Table of formation energy and minimum optical phonon frequency for crystals that contain lanthanum

The table lists formation energy and minimum optical phonon frequency for 7 crystals that contain lanthanum, calculated with PBE in VASP 6.6.1.

| crystal | structure | formation energy (eV/atom) | min. optical phonon at Γ (cm⁻¹) |
|---|---|---|---|
| LaPd2Si2 | I4/mmm | -0.933 | 99 |
| NaCaLaI6 | P312 | -1.600 | 32 |
| Li3La | Cu3Au type | 0.276 | -78 |
| La5In3 | P6_3/mcm | -0.368 | -79 |
| La2TiSnO6 | R-3 | -2.813 | -89 |
| LaSbSe2O | P4/nmm | -1.700 | -107 |
| LaScAl2O6 | Imm2 | -3.218 | -114 |

A higher formation energy tends to go with a higher minimum optical phonon frequency in this set. Compare Li3La with LaPd2Si2: formation energy 0.276 eV/atom and -0.933 eV/atom, minimum optical phonon frequency -78 cm⁻¹ and 99 cm⁻¹. Here the higher formation energy comes with the lower minimum optical phonon frequency.

A negative frequency in this table is an imaginary frequency. It shows that the crystal is not stable in the structure used here.